Table of formation energy and density of states near the Fermi level for crystals of space group Cm

The table below lists the formation energy and density of states near the Fermi level of 6 crystals of space group Cm, as calculated with PBE in CP2K 2026.2. The mean atomic mass was determined from the chemical formula and not from the calculations.

```
crystal,formation energy (eV/atom),DOS within 0.2 eV of the Fermi level (states/eV per atom),mean atomic mass (u)
In4Se2SI,-0.3630,0.50,97.02
In4Se2SBr,-0.4081,0.50,91.15
In4Se2SCl,-0.4342,0.50,85.59
MoAsP,-0.3560,0.31,67.28
Ti2Al3Cu,-0.3276,0.74,40.04
Al5CoCu,-0.1280,0.45,36.77
```

Of the crystals in the table, Ti2Al3Cu had the highest density of states near the Fermi level, at 0.74 states/eV per atom, and MoAsP the lowest, at 0.31 states/eV per atom. The density of states near the Fermi level and the formation energy did not appear to be related in any clear way for these crystals.